### Volume per atom and density of crystals of space group Pm

The table holds calculated volume per atom and density. It covers 13 crystals of space group Pm. The calculations used PBE in VASP 6.6.1.

\begin{tabular}{lrr}
\hline
crystal & volume per atom (Å³) & density (g/cm³) \\
\hline
ScGa2BP4 & 19.6 & 3.4 \\
Al8As7P & 23.2 & 3.5 \\
AlGa2InP4 & 22.2 & 3.8 \\
AlInAsP & 24.9 & 4.1 \\
Si3Ge4C & 19.2 & 4.2 \\
Zn8Te3Se3S2 & 24.9 & 5.0 \\
Ti2V2NiSi3 & 14.0 & 5.1 \\
GeSn2N4 & 15.4 & 5.6 \\
Zr3HfSi3Ge & 17.9 & 7.1 \\
Ti4NiPt3Si8 & 15.3 & 7.2 \\
HfTiSiGe & 16.7 & 8.1 \\
NbIr2MoO8 & 11.4 & 8.5 \\
PdPtIr2Si4 & 14.8 & 11.2 \\
\hline
\end{tabular}

- The density ranges from 3.4 g/cm³ for ScGa2BP4 to 11.2 g/cm³ for PdPtIr2Si4.
- The volume per atom and the density tend to move in opposite directions. A larger volume per atom usually comes with a lower density.
- Not every pair fits. For HfTiSiGe the volume per atom is 16.7 Å³ and the density is 8.1 g/cm³. For Ti2V2NiSi3 they are 14.0 Å³ and 5.1 g/cm³. The density of HfTiSiGe is higher, although its volume per atom is larger.
- The atoms of HfTiSiGe take up more room than those of Ti2V2NiSi3. Still, HfTiSiGe is the denser crystal. Its atoms are heavier on average: 81.8 u against 42.6 u. That explains the result fully.
- Of the crystals listed, 4 contain phosphorus. Mean density: 3.7 g/cm³. Mean for the remainder: 6.9 g/cm³.